### Crystals of space group Cm that contain copper: Poisson's ratio, transverse speed of sound and shear modulus

Calculations with MACE-MPA-0 in MACE 0.3.16 provided the Poisson's ratio, transverse speed of sound and shear modulus of the 10 crystals of space group Cm that contain copper in the table.

| crystal | Poisson's ratio | transverse speed of sound (km/s) | shear modulus (GPa) |
|---|---|---|---|
| Co5Cu | 0.30 | 3.020 | 82 |
| CoNi4Cu | 0.31 | 3.035 | 82 |
| Cu2GeSe3 | 0.36 | 1.736 | 16 |
| CoNiCu | 0.32 | 2.790 | 69 |
| NiCu4Ag | 0.35 | 2.227 | 45 |
| CdCu2SnSe3S | 0.34 | 1.853 | 18 |
| Cu2HgSiTe3Se | 0.32 | 1.768 | 19 |
| Cu4SiSnTe6 | 0.32 | 1.797 | 19 |
| Co2Ni3Cu | 0.30 | 3.086 | 85 |
| Al5NiCu4 | 0.27 | 3.510 | 67 |

The Poisson's ratio ranges from 0.27 for Al5NiCu4 to 0.36 for Cu2GeSe3. The transverse speed of sound tends to decrease as the Poisson's ratio increases: crystals whose Poisson's ratio is higher mostly have a lower transverse speed of sound. An exception is NiCu4Ag: its Poisson's ratio is higher than that of Cu2HgSiTe3Se (0.35 against 0.32), yet its transverse speed of sound is higher (2.227 km/s against 1.768 km/s). The mean Poisson's ratio is 0.34 over the 3 entries that contain selenium and 0.31 over all other entries.